Band gaps of crystals that contain gallium

This page collects calculated band gaps for 18 crystals that contain gallium. The calculations were carried out in GPAW at the PW91 level. The calculations were done on structures that had previously been relaxed with PBE. No calculation is needed for the mean atomic mass, which is given by the formula.

| crystal | structure | band gap (eV) | mean atomic mass (u) |
|---|---|---|---|
| Al2GaB3P3N3 | P31m | 1.037 | 24.25 |
| AlGaO3 | R3 | 3.631 | 28.94 |
| AlGaBP3 | Pm | 0.904 | 33.41 |
| ScGaN2 | R-3m | 1.461 | 35.67 |
| AlGaS3 | C2/m | 1.190 | 38.58 |
| VGaSb4S10 | Cm | 0.428 | 58.02 |
| AlGaSbN | Pmm2 | 0.000 | 58.12 |
| LuGaO3 | C2/m | 2.768 | 58.54 |
| Mn3Ga | Pm-3n | 0.000 | 58.63 |
| Ga2AsP | Pmc2_1 | 0.825 | 61.34 |
| AlGa2As3 | Cm | 0.499 | 65.20 |
| Al2Ga4Sb3P3 | P-4m2 | 0.273 | 65.92 |
| AlGa2SbAs2 | Cm | 0.304 | 73.01 |
| AlGaSbAs | P3m1 | 0.000 | 73.35 |
| Ga2InAs3 | P3m1 | 0.000 | 79.84 |
| AlGaIn2Se6 | R3 | 0.000 | 80.02 |
| AlGa2InSb4 | Cm | 0.000 | 96.04 |
| Ga2FeTe4 | P-42m | 0.000 | 100.81 |

For LuGaO3 and Mn3Ga, almost equal values of mean atomic mass are found, 58.54 u and 58.63 u, while the band gap differs clearly: 2.768 eV against 0.000 eV. In general, the band gap is smaller where the mean atomic mass is higher.

This does not hold for every pair. AlGa2SbAs2 has a higher mean atomic mass than AlGaSbN (73.01 u against 58.12 u), but a larger band gap (0.304 eV against 0.000 eV). Likewise, LuGaO3 is found to have a higher mean atomic mass than AlGaBP3 (58.54 u and 33.41 u, respectively), yet a band gap that is larger (2.768 eV and 0.904 eV). Not all of these crystals are necessarily possible to make. Calculations of this kind cannot show this, and some of the crystals exist only on paper.